## Density of states near the Fermi level and elastic constant C12 of crystals of space group P4/mmm that contain oxygen

The following values of density of states near the Fermi level and elastic constant C12 were obtained by calculation for 16 crystals of space group P4/mmm that contain oxygen. All calculations used PBE as implemented in the unnamed plane-wave code.

| crystal | DOS within 0.2 eV of the Fermi level (states/eV per atom) | C12 (GPa) |
|---|---|---|
| K2RuMoO6 | 0.348 | 108.7 |
| NbRuPb2O6 | 0.277 | 124.3 |
| SrCaNb2O6 | 0.258 | 84.6 |
| KLaNb2O6 | 0.297 | 86.0 |
| BaHfFe2O6 | 0.588 | 169.5 |
| KScNb2O6 | 0.512 | 109.4 |
| BaLaNi2O6 | 0.724 | 112.4 |
| BaNb2PbO6 | 0.297 | 152.8 |
| Ba2NbBiO6 | 0.116 | 66.6 |
| Ba2TiTaO6 | 0.244 | 95.8 |
| SrCaTa2O6 | 0.246 | 83.5 |
| K2OsMoO6 | 0.292 | 122.4 |
| Sr2TiNbO6 | 0.204 | 90.2 |
| BaHfTi2O6 | 0.480 | 133.5 |
| K2IrMoO6 | 0.399 | 127.5 |
| Ba2MoGeO6 | 0.243 | 77.3 |

Of all entries, BaHfFe2O6 has the highest elastic constant C12 (169.5 GPa) and Ba2NbBiO6 the lowest (66.6 GPa). As a tendency, the crystals whose elastic constant C12 is higher also show a higher density of states near the Fermi level.

BaNb2PbO6 and BaLaNi2O6 do not follow the tendency. The elastic constant C12 is 152.8 GPa for BaNb2PbO6 and 112.4 GPa for BaLaNi2O6, so higher for BaNb2PbO6, while the density of states near the Fermi level of BaNb2PbO6 (0.297 states/eV per atom) is lower than that of BaLaNi2O6 (0.724 states/eV per atom). Likewise, NbRuPb2O6 has the higher elastic constant C12 when compared with K2RuMoO6, with 124.3 GPa against 108.7 GPa. Its density of states near the Fermi level is nevertheless lower: 0.277 states/eV per atom for NbRuPb2O6 and 0.348 states/eV per atom for K2RuMoO6. A mean elastic constant C12 of 86.1 GPa is found for the 3 crystals that contain strontium, and one of 114.3 GPa for the others.